Calculated minimum direct gap, ionisation energy, electron affinity and surface energy for films with (100) faces

Here I have collected minimum direct gap, ionisation energy, electron affinity and surface energy for 8 films with (100) faces. All values were calculated with PBE, using Quantum ESPRESSO 7.5.

```json
[
  {"crystal": "ZrHfO4(100)", "crystal structure": "I-4m2", "film": "4.0 Å", "minimum direct gap (eV)": 4.779, "ionisation energy (eV)": 7.33, "electron affinity (eV)": 2.80, "surface energy (J/m²)": 0.796},
  {"crystal": "LiNO2(100)", "crystal structure": "Imm2", "film": "9.9 Å", "minimum direct gap (eV)": 2.687, "ionisation energy (eV)": 6.37, "electron affinity (eV)": 3.80, "surface energy (J/m²)": 0.036},
  {"crystal": "Na6PbO5(100)", "crystal structure": "I4mm", "film": "7.8 Å", "minimum direct gap (eV)": 0.195, "ionisation energy (eV)": 3.72, "electron affinity (eV)": 3.55, "surface energy (J/m²)": 0.770},
  {"crystal": "AlGa4P5(100)", "crystal structure": "I-4m2", "film": "5.8 Å", "minimum direct gap (eV)": 0.779, "ionisation energy (eV)": 5.47, "electron affinity (eV)": 4.96, "surface energy (J/m²)": 0.833},
  {"crystal": "Sn2SeS(100)", "crystal structure": "Pmn2_1", "film": "6.2 Å", "minimum direct gap (eV)": 0.961, "ionisation energy (eV)": 5.10, "electron affinity (eV)": 4.28, "surface energy (J/m²)": 0.359},
  {"crystal": "Al2GaInN4(100)", "crystal structure": "I-4", "film": "4.6 Å", "minimum direct gap (eV)": 0.553, "ionisation energy (eV)": 4.64, "electron affinity (eV)": 4.09, "surface energy (J/m²)": 2.178},
  {"crystal": "Al2GaAs2P(100)", "crystal structure": "I-4m2", "film": "6.0 Å", "minimum direct gap (eV)": 0.661, "ionisation energy (eV)": 5.28, "electron affinity (eV)": 4.98, "surface energy (J/m²)": 0.768},
  {"crystal": "GaAlP2(100)", "crystal structure": "P-4m2", "film": "9.7 Å", "minimum direct gap (eV)": 1.371, "ionisation energy (eV)": 5.51, "electron affinity (eV)": 4.50, "surface energy (J/m²)": 0.831}
]
```

The highest ionisation energy in the table belongs to ZrHfO4(100) (7.33 eV), the lowest to Na6PbO5(100) (3.72 eV). In most pairs of crystals, the one with the higher ionisation energy also has the larger minimum direct gap. The tendency does not hold for AlGa4P5(100) and Sn2SeS(100). Although AlGa4P5(100) has the higher ionisation energy, 5.47 eV compared with 5.10 eV, its minimum direct gap of 0.779 eV is smaller than the 0.961 eV of Sn2SeS(100).